Crystals that contain bismuth: minimum direct gap and effective electron mass

Below are minimum direct gap and effective electron mass of 8 crystals that contain bismuth. All values were calculated with PBEsol in CP2K 2026.2. All structures had been relaxed with PBE before these calculations.

| crystal | structure | minimum direct gap (eV) | electron mass (mₑ) |
|---|---|---|---|
| Ba2TaBiS6 | Fm-3m | 1.05 | 0.577 |
| LuAl2BiO6 | R3 | 2.80 | 0.432 |
| ScAlBi2O6 | P4/mmm | 0.86 | 0.150 |
| AgBiO2 | Pmc2_1 | 0.90 | 0.408 |
| LaAlBi2O6 | R3 | 2.75 | 0.833 |
| NaBiSeS | Pmn2_1 | 0.81 | 0.296 |
| LaScBi2O6 | R3 | 3.00 | 0.966 |
| Ba2TaBiO6 | Fm-3m | 2.61 | 0.666 |

The effective electron mass of LaScBi2O6, 0.966 mₑ, is the largest in the table. That of ScAlBi2O6, 0.150 mₑ, is the smallest. Crystals with a larger effective electron mass mostly have a larger minimum direct gap, with some exceptions. Compare Ba2TaBiO6 and LuAl2BiO6. Ba2TaBiO6 has a larger effective electron mass (0.666 mₑ vs 0.432 mₑ), but its minimum direct gap is smaller: 2.61 eV vs 2.80 eV.